Here 6 films that contain arsenic appear with their band gap and ionisation energy, each computed with RPBE+D3 using VASP 6.6.1. The structures come from a prior relaxation with PBE.

```
crystal	crystal structure	film	band gap (eV)	ionisation energy (eV)
Ga2SbAs(110)	–	9 Å, As at the surface	0.613	4.653
K4BeAsP(11-20)	R3m	11.3 Å	0.557	2.588
Al3In3Sb2AsP3(10-10)	P31m	6.3 Å	0.617	5.040
AlInAsP(11-20)	R3m	4.1 Å	2.014	5.494
Al3AsP2(11-20)	P3m1	7.9 Å	1.349	5.539
AlIn2As2P(010)	Cm	4.2 Å	1.873	5.300
```

- In most pairs of crystals, the one with the larger band gap also has the higher ionisation energy.
- Compare AlInAsP(11-20) with Al3AsP2(11-20): AlInAsP(11-20) has the larger band gap (2.014 eV versus 1.349 eV) but the lower ionisation energy (5.494 eV versus 5.539 eV).
- Of all entries, Al3AsP2(11-20) reaches the highest ionisation energy (5.539 eV), while K4BeAsP(11-20) stays at the lowest (2.588 eV).
- The mean ionisation energy is 5.278 eV for the 3 crystals that contain indium and 4.260 eV for all others.